### Crystals of four elements: effective hole mass, effective electron mass and mean nearest-neighbour distance

Below are the effective hole mass, effective electron mass and mean nearest-neighbour distance for 9 crystals of four elements, calculated with RPBE+D3 as implemented in VASP.

```
crystal	hole mass (mₑ)	electron mass (mₑ)	mean nearest-neighbour distance (Å)
KLiH2Se2 (P-4m2)	1.04	0.39	2.03
BiSbTe2Se (R3m)	0.25	0.16	3.00
MgZn2CdS4 (Pm)	0.55	0.20	2.38
MgZn2CdTe4 (Pm)	0.29	0.11	2.71
Bi2TeSeS (Pm)	0.28	0.17	2.91
Mg2Zn4Te3Se3 (P3m1)	0.30	0.15	2.55
BiSbTeSe2 (R3m)	0.26	0.13	2.93
Ag3Bi2SbS6 (P-3m1)	0.29	0.24	2.80
Si2GeSnO8 (P1)	3.19	0.70	1.71
```

Of all the entries, Si2GeSnO8 shows the largest effective electron mass (0.70 mₑ) and MgZn2CdTe4 the smallest (0.11 mₑ). On the whole, a larger effective electron mass goes along with a larger effective hole mass in this set. One pair that goes against the trend is BiSbTe2Se and MgZn2CdTe4. The effective electron mass is 0.16 mₑ for BiSbTe2Se and 0.11 mₑ for MgZn2CdTe4, while the effective hole mass is 0.25 mₑ and 0.29 mₑ, so the effective hole mass of BiSbTe2Se is smaller despite its larger effective electron mass.